Listed here are 16 fluorine-doped crystals together with their distance to the site's neighbours and substitution energy, each obtained from a SevenNet-l3i5 calculation in SevenNet 0.13.0.

```
crystal  crystal structure                                                               defect  mean distance to neighbours (Å)  substitution energy (eV)
Ti4C3N               Pm-3m                                            F-doped, cell of 32 atoms                           2.2916                    -1.466
BaRuO3                R-3m                                            F-doped, cell of 30 atoms                           2.2416                    -1.026
TiIrO4                Pmmm                                            F-doped, cell of 24 atoms                           2.0814                    -0.802
PtRuO4                Cmmm                                            F-doped, cell of 24 atoms                           2.1203                    -0.701
TiO2                P3_121                                            F-doped, cell of 27 atoms                           1.9676                    -0.573
Ta2O5                 Cmmm                                            F-doped, cell of 28 atoms                           2.0433                    -0.555
Ti3CN2               P-3m1                                            F-doped, cell of 24 atoms                           2.2867                    -0.443
PtIrO4                Cmmm                                            F-doped, cell of 24 atoms                           2.1094                    -0.425
ZrTiN2                R-3m                                            F-doped, cell of 28 atoms                           2.3381                    -0.373
IrO2                  Pa-3                                            F-doped, cell of 24 atoms                           2.0896                    -0.305
InCu7O4               P2/m                                            F-doped, cell of 24 atoms                           2.6202                    -0.223
YAuO2             P6_3/mmc  F-doped, −1.5% biaxial strain in the (0001) plane, cell of 32 atoms                           2.3356                    -0.192
Y2CO                  R-3m                                            F-doped, cell of 28 atoms                           2.6041                     0.030
Ga2O3                 Ia-3                                            F-doped, cell of 40 atoms                           2.2040                     0.243
Ti3O                 P-31c                                            F-doped, cell of 48 atoms                           2.1624                     1.169
Li3PO4              Pmn2_1                                            F-doped, cell of 32 atoms                           1.8341                     1.391
```

In this table, the substitution energy and the distance to the site's neighbours show no clear relation to each other. F-doped Li3PO4 shows the highest substitution energy in the table (1.391 eV), while the lowest belongs to F-doped Ti4C3N (-1.466 eV). The defects are neutral, and their energies are given for atoms exchanged with the pure elements.